This memo covers 7 point defects in crystals that contain cobalt. Their defect formation energy and outward shift of the neighbours come from PBEsol calculations run in Quantum ESPRESSO 7.5 and are given in the table that follows.

| crystal | crystal structure | defect | defect formation energy (eV) | mean outward shift of neighbours (Å) |
|---|---|---|---|---|
| CoAgSi4 | R-3m | Co-on-Si antisite (10-fold site), cell of 24 atoms | -0.1 | -0.081 |
| CoSi2 | fluorite | Co-on-Si antisite, cell of 24 atoms | 0.4 | -0.016 |
| FeCo | Cmmm | Fe-on-Co antisite, cell of 32 atoms | -0.2 | -0.001 |
| AlFeCo2 | Heusler | Fe vacancy, cell of 31 atoms | 2.7 | 0.029 |
| Mn2Co21B6 | Fm-3m | Mn-on-Co antisite (14-fold site), cell of 29 atoms | 0.0 | 0.042 |
| Ti2MnCo | Heusler | Ti-on-Mn antisite, cell of 32 atoms | 1.6 | 0.057 |
| CoPtO2 | R-3m | Pt-on-Co antisite, cell of 28 atoms | 3.7 | 0.102 |

- The outward shift of the neighbours spans a range from -0.081 Å for the Co-on-Si antisite in CoAgSi4 up to 0.102 Å for the Pt-on-Co antisite in CoPtO2.
- The table shows a positive tendency between defect formation energy and outward shift of the neighbours. A higher defect formation energy mostly comes with a larger outward shift of the neighbours.
- When the Co-on-Si antisite in CoAgSi4 and the Fe-on-Co antisite in FeCo are compared, the tendency is reversed: the Co-on-Si antisite in CoAgSi4 has the higher defect formation energy, -0.1 eV against -0.2 eV, yet its outward shift of the neighbours is smaller, -0.081 Å against -0.001 Å.

The pure elements serve as the source and sink for exchanged atoms, and all defects are neutral.